## Net spin moment per atom and density of states near the Fermi level across films with (110) faces that contain nickel

Tabulated are calculated net spin moment per atom and density of states near the Fermi level (LDA, SIESTA) for 16 films with (110) faces that contain nickel. All crystal structures had been relaxed with PBE prior to these calculations.

```
crystal,crystal structure,film,net moment per atom (μB),DOS within 0.2 eV of the Fermi level (states/eV per atom)
MnFeNi2(110),P4/mmm,5.6 Å,1.966,0.954
MnNi2Sn(110),Heusler,6.4 Å,1.110,0.622
Mg7Ni2O9(110),–,"14 Å, Ni at the surface",0.221,0.377
Fe2CoNi(110),P4/mmm,6.2 Å,2.009,1.018
Ni5Pt(110),Pmmm,8.4 Å,0.633,1.828
CoNi3B2(110),Fmm2,7.3 Å,0.136,0.955
Fe2NiNO(110),I4mm,4.0 Å,1.145,0.907
FeNiPt2(110),P4/mmm,3.8 Å,1.220,1.499
MnNiAs(110),half-Heusler,8.0 Å,1.317,0.430
FeNi(110),P4/nmm,5.3 Å,1.745,1.218
Ni3Pt(110),C2/m,8.8 Å,0.627,1.716
Ni2AuIr(110),Pmmm,6.5 Å,0.286,1.750
CoNi2Cu(110),P4mm,7.1 Å,0.730,1.451
NiPt(110),P4/mmm,3.8 Å,0.607,1.770
Ni2CuIr(110),Pmmm,6.4 Å,0.203,1.706
FeCoNi2B2(110),Fmm2,5.4 Å,0.608,0.982
```

Sorting by density of states near the Fermi level reveals no consistent pattern in the net spin moment per atom.